## Calculated minimum optical phonon frequency, shear modulus and bulk modulus of crystals that contain sulfur

The table below lists 8 crystals that contain sulfur with their minimum optical phonon frequency, shear modulus and bulk modulus, all calculated with r2SCAN+D3(BJ) in VASP.

| crystal | structure | min. optical phonon at Γ (cm⁻¹) | shear modulus (GPa) | bulk modulus (GPa) |
|---|---|---|---|---|
| SiS2 | Ibam | 81.95 | 8 | 17.22 |
| Al4TeSeS2 | P3m1 | 22.23 | 19 | 30.94 |
| GeSeS | P3m1 | 151.69 | 25 | 40.13 |
| SiS2 | CdI2 type | 241.29 | 34 | 48.38 |
| Au2C2SN2O | Pm | 38.06 | 5 | 16.78 |
| SnS2 | R-3m | 23.13 | 23 | 35.82 |
| PtS2 | CdI2 type | 306.56 | 37 | 51.46 |
| BiSbS3 | R3m | 45.03 | 22 | 36.55 |

There is a tendency for a higher bulk modulus to come with a higher minimum optical phonon frequency, with some exceptions. For Al4TeSeS2 against Au2C2SN2O it works the other way: the higher bulk modulus belongs to Al4TeSeS2 (30.94 GPa against 16.78 GPa), but the minimum optical phonon frequency of Al4TeSeS2 is lower (22.23 cm⁻¹ against 38.06 cm⁻¹). The highest minimum optical phonon frequency in the table belongs to PtS2 (306.56 cm⁻¹), and the lowest to Al4TeSeS2 (22.23 cm⁻¹).